The table lists the minimum direct gap, ionisation energy and electron affinity of 9 films with (11-20) faces that contain phosphorus. All values were calculated with LDA in GPAW. The crystal structures were relaxed with PBEsol before these calculations.

| crystal | crystal structure | film | minimum direct gap (eV) | ionisation energy (eV) | electron affinity (eV) |
|---|---|---|---|---|---|
| Ga2AsP(11-20) | R3m | 5.9 Å | 0.475 | 5.39 | 5.2 |
| AlInP2(11-20) | R3m | 6.0 Å | 0.531 | 5.54 | 5.0 |
| AlGaInP3(11-20) | P3m1 | 5.9 Å | 0.614 | 5.65 | 5.1 |
| Al2SbP(11-20) | R3m | 10.3 Å | 0.810 | 5.16 | 4.8 |
| GaInP2(11-20) | R3m | 7.9 Å | 0.943 | 5.24 | 4.3 |
| In2AsP(11-20) | R3m | 8.5 Å | 0.960 | 5.25 | 4.3 |
| AlGaSbP(11-20) | R3m | 8.3 Å | 1.159 | 5.09 | 4.2 |
| AlGaAsP(11-20) | – | 8 Å, P at the surface | 1.385 | 5.58 | 4.5 |
| Ga3AsP2(11-20) | P3m1 | 7.8 Å | 1.464 | 5.34 | 4.3 |

- Crystals with a larger minimum direct gap mostly have a smaller electron affinity. There are exceptions.
- One exception is AlGaAsP(11-20). It has a larger minimum direct gap than GaInP2(11-20) (1.385 eV against 0.943 eV), but its electron affinity is larger (4.5 eV against 4.3 eV).
- Likewise, Ga3AsP2(11-20) has a larger minimum direct gap than AlGaSbP(11-20), 1.464 eV against 1.159 eV, but a larger electron affinity, 4.3 eV against 4.2 eV.
- The largest electron affinity belongs to Ga2AsP(11-20) (5.2 eV). The smallest electron affinity belongs to AlGaSbP(11-20) (4.2 eV).